Longitudinal speed of sound, volume per atom and transverse speed of sound computed for crystals of space group C2

The table below lists the longitudinal speed of sound, volume per atom and transverse speed of sound of 17 crystals of space group C2, all calculated with PET-OMAD-S in UPET.

| crystal | longitudinal speed of sound (km/s) | volume per atom (Å³) | transverse speed of sound (km/s) |
|---|---|---|---|
| Hg6TeSe3S2 | 2.92 | 28.5 | 1.29 |
| Zn2Cd4Te4SeS | 3.48 | 29.3 | 1.69 |
| Pb3As2O8 | 2.94 | 15.3 | 1.72 |
| Sc4Te3Se3 | 3.19 | 25.3 | 1.75 |
| Li2Al2Te3Se | 3.49 | 27.7 | 1.82 |
| TeSe | 3.15 | 27.8 | 1.98 |
| Al2GaIn3Sb6 | 3.81 | 31.7 | 2.12 |
| V2ZnCdO7 | 5.35 | 12.9 | 2.28 |
| Al2GaInB2Sb6 | 4.29 | 25.7 | 2.32 |
| Cd2Sn2AsP3 | 4.41 | 25.7 | 2.39 |
| Ga6Sb2AsP3 | 4.78 | 23.1 | 2.73 |
| Hf5TiMo2N4 | 5.12 | 13.9 | 2.81 |
| Ga6SbAs2P3 | 4.97 | 22.2 | 2.85 |
| LaYNb2O8 | 5.86 | 13.0 | 2.97 |
| Ti3MoSi2C6 | 7.96 | 12.0 | 3.80 |
| TaNb3N4 | 7.43 | 10.7 | 4.35 |
| Sc6AlGaN8 | 9.20 | 10.6 | 5.49 |

The transverse speed of sound is highest for Sc6AlGaN8 (5.49 km/s) and lowest for Hg6TeSe3S2 (1.29 km/s). The transverse speed of sound tends to follow the longitudinal speed of sound, being higher for most crystals whose longitudinal speed of sound is higher. A counterexample is V2ZnCdO7, whose longitudinal speed of sound (5.35 km/s) is higher than that of Ga6Sb2AsP3 (4.78 km/s) but whose transverse speed of sound (2.28 km/s) is lower than the value for Ga6Sb2AsP3 (2.73 km/s). The 3 crystals that contain nitrogen have a mean transverse speed of sound of 4.22 km/s, compared with 2.27 km/s for the others. Some of these crystals exist only on paper, and calculations like these do not show which of them can be made.